### Calculated densities of states near the Fermi level of crystals of space group P3m1

The table lists the densities of states near the Fermi level of 19 crystals of space group P3m1, calculated with PBEsol in GPAW. The mean atomic mass is not a calculated result. It follows from the formula.

```
crystal      mean atomic mass (u)  DOS within 0.2 eV of the Fermi level (states/eV per atom)
Li3Ag3AsP                    56.3                                                      0.051
In3Sb2P                     103.2                                                      0.054
AlGa3As2N2                   51.8                                                      0.122
Cd2SnTeSe2                  104.8                                                      0.146
Hf2NbC2N                     81.3                                                      0.265
TiTaMoP3                     69.6                                                      0.380
TiWN                         81.9                                                      0.398
InNiSn                       97.4                                                      0.438
VSi2SnC2                     41.6                                                      0.457
ZrVWC3                       60.3                                                      0.471
V4MoAs4C                     61.1                                                      0.479
V3CrMoN5                     37.1                                                      0.483
Ti2AlCu                      46.6                                                      0.574
TaNbVN3                      61.1                                                      0.594
CoPd                         82.7                                                      0.917
V3Pd3Pt2Ge2                 100.8                                                      1.071
NbCo3Ru2                     78.6                                                      1.154
InCoNi2Bi                   100.0                                                      1.323
CoNiRu                       72.9                                                      1.422
```

Of all entries, CoNiRu shows the highest density of states near the Fermi level (1.422 states/eV per atom) and Li3Ag3AsP the lowest density of states near the Fermi level (0.051 states/eV per atom). The mean atomic mass and the density of states near the Fermi level show no consistent connection here.